# Crystals of space group R-3m: volume per atom and density

Values: volume per atom and density of 10 crystals of space group R-3m, obtained from PBE calculations run in VASP. The mean atomic mass is not a calculated result but follows from the formula.

| crystal | volume per atom (Å³) | density (g/cm³) | mean atomic mass (u) |
|---|---|---|---|
| ZnS | 16.6 | 4.87 | 48.72 |
| Bi4O | 26.3 | 10.76 | 170.38 |
| KRu | 19.9 | 5.84 | 70.08 |
| V2W | 14.9 | 10.61 | 95.24 |
| Sb2Se3 | 29.2 | 5.47 | 96.09 |
| Be3H2 | 6.3 | 1.53 | 5.81 |
| Ge4P | 22.4 | 4.77 | 64.30 |
| Be3Cd2O3 | 14.0 | 4.46 | 37.48 |
| Mg2Te3O | 31.1 | 3.98 | 74.57 |
| MgCd2S3 | 22.3 | 4.29 | 57.55 |

Of all entries, Mg2Te3O has the largest volume per atom, at 31.1 Å³, while Be3H2 has the smallest, at 6.3 Å³. Crystals with a higher mean atomic mass mostly have a larger volume per atom as well. Compare V2W and Ge4P: the mean atomic mass is 95.24 u against 64.30 u, so higher for V2W, but the volume per atom of V2W, 14.9 Å³, is smaller than the 22.4 Å³ of Ge4P. Bi4O and Mg2Te3O form one more exception, as Bi4O has the higher mean atomic mass of the two (170.38 u and 74.57 u) but a smaller volume per atom (26.3 Å³ and 31.1 Å³).

PBE usually gives volumes slightly larger than measured, and so densities slightly too low.